## Calculated surface energy and density of states near the Fermi level for films that contain palladium

Below, the surface energy and density of states near the Fermi level are listed for 8 films that contain palladium. These values were obtained from calculations with PBE in FLEUR.

| crystal | crystal structure | film | surface energy (J/m²) | DOS within 0.2 eV of the Fermi level (states/eV per atom) |
|---|---|---|---|---|
| PdIr2(100) | I4/mmm | 4.1 Å | 2.415 | 1.83 |
| Ni3Pd2(001) | C2/m | 10.9 Å | 1.814 | 1.56 |
| PdIr(110) | P4/mmm | 9.7 Å | 2.121 | 1.52 |
| TiPd(100) | Pmma | 11.5 Å | 1.725 | 1.45 |
| AuPd(11-20) | R-3m | 8.6 Å | 1.313 | 1.02 |
| FePd(110) | P4/mmm | 9.6 Å | 1.791 | 0.88 |
| HfPd2(110) | I4/mmm | 4.8 Å | 1.440 | 0.63 |
| PdPtTe2(11-20) | R3m | 8.0 Å | 0.571 | 0.62 |

The surface energy ranges from 0.571 J/m² for PdPtTe2(11-20) to 2.415 J/m² for PdIr2(100). The density of states near the Fermi level and the surface energy broadly rise together: the crystals with a higher density of states near the Fermi level mostly have a higher surface energy. This does not hold for Ni3Pd2(001) and PdIr(110). The density of states near the Fermi level of Ni3Pd2(001) is higher (1.56 states/eV per atom against 1.52 states/eV per atom), but its surface energy is lower, at 1.814 J/m² against 2.121 J/m².